The following table gives calculated band gap on the k-point mesh and net spin moment per atom for 10 crystals that contain vanadium. The calculations used r2SCAN and were carried out in VASP 6.6.1. The structures used here were first relaxed with PBE+U. The tabulated values were then calculated on those fixed structures. Zero stands for any gap under 0.1 eV.

```
crystal	gap on the k-point mesh (eV)	net moment per atom (μB)
CsVZnO4 (Pna2_1)	3.7	0.00
VCrMoO7 (P-1)	1.9	0.30
Na2VCuF6 (P2_1/c)	1.3	0.20
VCoCuO4 (Cmcm)	0.9	0.00
K4V2O5 (C2/c)	0.6	0.00
ZrVO4 (Pnna)	0.4	0.17
Ba3V2FeO9 (P6_3/mmc)	0.0	0.27
Sr3VCoO7 (Aea2)	0.0	0.00
Sr3VGaO7 (I4mm)	0.0	0.00
Rb4VCuF8 (P4/mmm)	0.0	0.25
```

There is no clear connection here between band gap on the k-point mesh and net spin moment per atom. The calculations cover structures regardless of whether they can be made. Some of these crystals exist only on paper.